This table holds calculated formation energy, lattice parameter a and density for 10 crystals of space group Pm-3n. The method was HSE06, run in the unnamed code. Mean atomic mass comes from the chemical formula alone. No calculation was needed for it.

\begin{tabular}{lrrrr}
\hline
crystal & formation energy (eV/atom) & mean atomic mass (u) & a (Å) & density (g/cm³) \\
\hline
Fe3As & -0.15 & 60.6 & 4.7182 & 7.7 \\
Nb3Co & 0.13 & 84.4 & 5.0338 & 8.8 \\
Mo3Sn & 0.07 & 101.6 & 5.0662 & 10.4 \\
Nb3Ge & -0.38 & 87.8 & 5.1294 & 8.6 \\
V3Ni & -0.13 & 52.9 & 4.6132 & 7.2 \\
PtMo3 & -0.07 & 120.7 & 4.9569 & 13.2 \\
Mo3Ge & -0.17 & 90.1 & 4.9113 & 10.1 \\
RhMo3 & 0.05 & 97.7 & 4.9267 & 10.9 \\
Mo3Si & -0.34 & 79.0 & 4.8589 & 9.1 \\
Nb3Sn & -0.27 & 99.4 & 5.2829 & 9.0 \\
\hline
\end{tabular}

Of all the crystals here, Nb3Sn has the largest lattice parameter a: 5.2829 Å. At the other end sits V3Ni, with 4.6132 Å. Here lattice parameter a and mean atomic mass mostly rise together. A larger lattice parameter a usually comes with a higher mean atomic mass. Nb3Ge and PtMo3 break the pattern. With 5.1294 Å against 4.9569 Å, Nb3Ge has the larger lattice parameter a. Its mean atomic mass of 87.8 u is lower than the 120.7 u of PtMo3.